**Computed minimum direct gap and effective electron mass of selected crystals of space group R3m**

For 12 crystals of space group R3m, the minimum direct gap and effective electron mass were calculated in CP2K with PBE+D3(BJ). The results are tabulated here.

```
crystal   minimum direct gap (eV)  electron mass (mₑ)
Al4AsP3                      2.27                0.33
LiAlS2                       1.66                0.28
In2PI                        1.16                0.41
InGaZnO4                     1.08                0.18
MgZn4O5                      0.94                0.17
AgBiTeSe                     0.84                0.33
LiAlSe2                      0.84                0.18
ZnSnSe2                      0.67                0.33
Al5Sb4As                     0.49                0.12
Al2SbP                       0.41                0.17
LiAlTe2                      0.36                0.13
BiSbTe2S                     0.34                0.13
```

Where the minimum direct gap is larger, the effective electron mass is usually larger too. Compare InGaZnO4 and ZnSnSe2: minimum direct gap 1.08 eV against 0.67 eV, effective electron mass 0.18 mₑ against 0.33 mₑ. Despite the larger minimum direct gap, InGaZnO4 has the smaller effective electron mass. The mean minimum direct gap is 0.41 eV among the 3 crystals that contain antimony and 1.09 eV among the others.